**Vanadium-doped crystals: maximum gap near the Fermi level, distance to the site's neighbours and change in volume per atom**

Table contents: maximum gap near the Fermi level, distance to the site's neighbours and change in volume per atom of 12 vanadium-doped crystals, from GFN1-xTB calculations performed with tblite 0.8.0.

```
crystal	crystal structure	defect	max. gap near the Fermi level (eV)	mean distance to neighbours (Å)	change in volume (%)
WMoSe2S2	P-6m2	V-doped, cell of 24 atoms	0.69	2.422	-3.3
WMoSeS3	P3m1	V-doped, cell of 24 atoms	0.38	2.380	-2.5
WMo2S6	Cm	V-doped, cell of 27 atoms	0.67	2.378	-2.2
WSeS	P-6m2	V-doped, cell of 24 atoms	0.53	2.393	-2.1
W3MoS8	Imm2	V-doped, cell of 24 atoms	0.50	2.366	-1.9
W2MoS6	Cm	V-doped, cell of 36 atoms	0.85	2.372	-1.5
W2SeS3	P3m1	V-doped, +1% biaxial strain in the (0001) plane, cell of 24 atoms	0.58	2.383	-1.5
WSe2	P6_3/mmc	V-doped, −4.5% biaxial strain in the (0001) plane, cell of 24 atoms	0.58	2.418	-1.4
WS2	P6_3/mmc	V-doped, +2.4% biaxial strain in the (0001) plane, cell of 24 atoms	0.59	2.384	-1.2
W2Mo2SeS7	Cm	V-doped, cell of 24 atoms	0.59	2.395	-1.2
WMoS4	P-6m2	V-doped, −1% biaxial strain in the (0001) plane, cell of 24 atoms	0.64	2.336	-1.1
WMo2SeS5	P3m1	V-doped, cell of 36 atoms	0.53	2.408	-0.8
```

The data give no consistent trend linking change in volume per atom to distance to the site's neighbours. Among the listed crystals, change in volume per atom is largest for V-doped WMo2SeS5 (−0.8 %) and smallest for V-doped WMoSe2S2 (−3.3 %).